For 9 crystals of three elements, minimum direct gap, electronic permittivity and birefringence were calculated with LDA, using VASP 6.6.1. The table gives the results. All crystals were relaxed with r2SCAN first.

| crystal | structure | minimum direct gap (eV) | electronic relative permittivity | birefringence, extraordinary less ordinary index |
|---|---|---|---|---|
| ZnCO3 | R-3c | 4.584 | 3.5 | -0.25 |
| LiTaO3 | R3c | 3.777 | 5.1 | 0.02 |
| LiLaO2 | P6_3/mmc | 3.277 | 3.6 | -0.27 |
| LaAgO2 | P6_3/mmc | 2.923 | 4.8 | -0.05 |
| YAuO2 | R-3m | 2.558 | 5.6 | -0.12 |
| LaCuO2 | P6_3/mmc | 2.458 | 4.8 | -0.09 |
| BaPb3O4 | I4mm | 2.163 | 5.9 | -0.17 |
| Sr2TiO4 | I4/mmm | 2.080 | 5.1 | -0.08 |
| HfSiS4 | I4_1/amd | 1.748 | 8.8 | 0.24 |

Sorting by electronic permittivity brings out an inverse trend. A higher electronic permittivity generally means a smaller minimum direct gap. LiTaO3 and LaAgO2 go against this. LiTaO3 has the higher electronic permittivity (5.1 against 4.8), yet its minimum direct gap is larger: 3.777 eV against 2.923 eV. 4.584 eV for ZnCO3 is the largest minimum direct gap listed. The smallest is 1.748 eV, for HfSiS4.